The formation energy, extinction coefficient at 589 nm and density of crystals that contain nitrogen

The table below lists the formation energy, extinction coefficient at 589 nm and density of 21 crystals that contain nitrogen. All values were calculated with r2SCAN in VASP 6.6.1.

<table>
<tr><th>crystal</th><th>formation energy (eV/atom)</th><th>extinction coefficient at 589 nm</th><th>density (g/cm³)</th></tr>
<tr><td>ZrHf2N2 (R3m)</td><td>-1.6748</td><td>2.748</td><td>11.3</td></tr>
<tr><td>ZrN (rock salt)</td><td>-1.9897</td><td>3.322</td><td>7.2</td></tr>
<tr><td>Zr2TiMoN2 (Amm2)</td><td>-1.1827</td><td>2.986</td><td>7.0</td></tr>
<tr><td>Sn2PN3 (P2_1)</td><td>0.3611</td><td>1.252</td><td>6.4</td></tr>
<tr><td>CuAsN2 (I-42d)</td><td>0.3510</td><td>0.525</td><td>6.2</td></tr>
<tr><td>AlGa4In3N8 (Pm)</td><td>-0.5273</td><td>0.259</td><td>6.2</td></tr>
<tr><td>GaN (zinc blende)</td><td>-0.6719</td><td>0.020</td><td>6.1</td></tr>
<tr><td>CuAsN2 (C2)</td><td>0.4897</td><td>0.763</td><td>6.0</td></tr>
<tr><td>CsZn4AsN2 (P4/mmm)</td><td>-0.0335</td><td>0.320</td><td>5.9</td></tr>
<tr><td>Sc2In2N3F3 (C2)</td><td>-1.9974</td><td>0.000</td><td>5.1</td></tr>
<tr><td>Ge2PN3 (P2_1)</td><td>0.2879</td><td>0.438</td><td>4.9</td></tr>
<tr><td>Si3Sn3N8 (Pm)</td><td>-0.4471</td><td>0.012</td><td>4.9</td></tr>
<tr><td>Sc3Ga5N8 (I-4m2)</td><td>-1.0390</td><td>0.000</td><td>4.9</td></tr>
<tr><td>BaHfN2O8 (P-3m1)</td><td>-1.4349</td><td>0.000</td><td>4.9</td></tr>
<tr><td>CdCN2 (R-3m)</td><td>-0.0661</td><td>0.000</td><td>4.8</td></tr>
<tr><td>Al6AsN5 (P31m)</td><td>-1.3343</td><td>0.000</td><td>3.6</td></tr>
<tr><td>ScN (zinc blende)</td><td>-1.8676</td><td>0.000</td><td>3.4</td></tr>
<tr><td>AlN (wurtzite)</td><td>-1.6925</td><td>0.000</td><td>3.3</td></tr>
<tr><td>YScC3N6 (Cm)</td><td>-0.9255</td><td>0.000</td><td>3.2</td></tr>
<tr><td>Mg3BN3 (P4/mmm)</td><td>-1.0379</td><td>0.137</td><td>2.8</td></tr>
<tr><td>CaMg2PN (P4/mmm)</td><td>-0.9798</td><td>0.545</td><td>2.7</td></tr>
</table>

- Among the crystals, 3 contain zirconium. Their mean extinction coefficient at 589 nm is 3.019, compared with 0.237 for the remaining ones.
- The extinction coefficient at 589 nm mostly follows the density, so that a higher density tends to come with a higher extinction coefficient at 589 nm.
- CaMg2PN and Sc2In2N3F3 are one counterexample. The density of Sc2In2N3F3 (5.1 g/cm³) is higher than that of CaMg2PN (2.7 g/cm³), but the extinction coefficient at 589 nm of Sc2In2N3F3 (0.000) is lower than that of CaMg2PN (0.545).
- Another case that does not follow the tendency is Sc3Ga5N8 compared with Mg3BN3. With 4.9 g/cm³, Sc3Ga5N8 has the higher density of the two, against 2.8 g/cm³ for Mg3BN3, but its extinction coefficient at 589 nm of 0.000 is lower than the 0.137 found for Mg3BN3.